For each of 9 boron-doped crystals, the workflow calculated the gap between filled and empty levels, substitution energy, change in volume per atom and distance to the site's neighbours with HSE06, using the unnamed plane-wave code. The results are collected in the following table.

| crystal | crystal structure | defect | gap between filled and empty levels (eV) | substitution energy (eV) | change in volume (%) | mean distance to neighbours (Å) |
|---|---|---|---|---|---|---|
| In2Ge2O7 | C2/m | B-doped, cell of 33 atoms | 2.47 | 1.099 | -3.17 | 1.4816 |
| Sc2Ge2O7 | C2/m | B-doped, cell of 33 atoms | 2.68 | 1.112 | -3.06 | 1.4956 |
| GaP | zinc blende | B-doped, cell of 54 atoms | 2.26 | 1.444 | -1.86 | 2.0821 |
| InAs | zinc blende | B-doped, cell of 32 atoms | 0.42 | 1.966 | -4.29 | 2.1657 |
| MgCu2SiS4 | Pmn2_1 | B-doped, cell of 32 atoms | 0.00 | 2.051 | -2.51 | 1.9410 |
| InCuSiSe4 | I-4 | B-doped, cell of 35 atoms | 0.00 | 2.207 | -1.55 | 2.0645 |
| MgSiO3 | C2/c | B-doped, cell of 40 atoms | 2.45 | 3.960 | -2.18 | 1.4945 |
| In2Si2O7 | C2/m | B-doped, cell of 44 atoms | 2.44 | 4.374 | -1.36 | 1.4827 |
| ZrSiO4 | I4_1/amd | B-doped, cell of 48 atoms | 1.13 | 4.518 | -1.20 | 1.4731 |

In general, a higher substitution energy goes along with a larger change in volume per atom in these crystals, with some exceptions. One exception is B-doped InAs compared with B-doped Sc2Ge2O7. Although the substitution energy of B-doped InAs is higher, at 1.966 eV against 1.112 eV, its change in volume per atom of -4.29 % is smaller than the -3.06 % of B-doped Sc2Ge2O7. The highest substitution energy in this set belongs to B-doped ZrSiO4 (4.518 eV), and the lowest substitution energy belongs to B-doped In2Ge2O7 (1.099 eV). The 5 crystals that contain silicon have a mean substitution energy of 3.422 eV, while the remaining crystals average 1.405 eV. All defects are treated as neutral, with energies given for atoms exchanged with the pure elements.